Volume per atom and density for a set of crystals of space group P4_2/mnm

We consider here 15 crystals of space group P4_2/mnm, whose volume per atom and density were computed with PET-OMat-S+D3(BJ) in UPET and are listed in the table that follows. The mean atomic mass depends only on the formula and is therefore not a calculated quantity.

```
crystal	mean atomic mass (u)	volume per atom (Å³)	density (g/cm³)
O	16	19.5	1.360
Ga3Fe	66	15.6	7.063
ZrO2	41	12.9	5.291
HfO2	70	12.5	9.296
SnO2	50	12.4	6.716
MgTa2O6	54	11.5	7.712
MgSb2O6	40	11.4	5.873
Li2MoF6	25	11.3	3.647
AlN	20	10.8	3.140
Li2TiF6	20	10.7	3.027
TiO2	27	10.5	4.208
Li2MnF6	20	10.4	3.243
GeO2	35	9.6	6.038
Li3CuO3	19	9.4	3.344
Be3B2O6	13	7.0	3.141
```

Taken as a whole, the table shows the density increasing with the mean atomic mass, albeit not in every case. The tendency does not hold for ZrO2 and GeO2. Although the mean atomic mass of ZrO2 is higher (41 u as against 35 u), its density of 5.291 g/cm³ is lower than the 6.038 g/cm³ of GeO2. Why should ZrO2 be less dense than GeO2 when its atoms are heavier? The answer is the volume per atom, 12.9 Å³ for ZrO2 as against 9.6 Å³, which more than offsets the greater mass. A steady rise in density is seen in the series TiO2 4.208 g/cm³, ZrO2 5.291 g/cm³, HfO2 9.296 g/cm³, where only one element changes, moving down its group.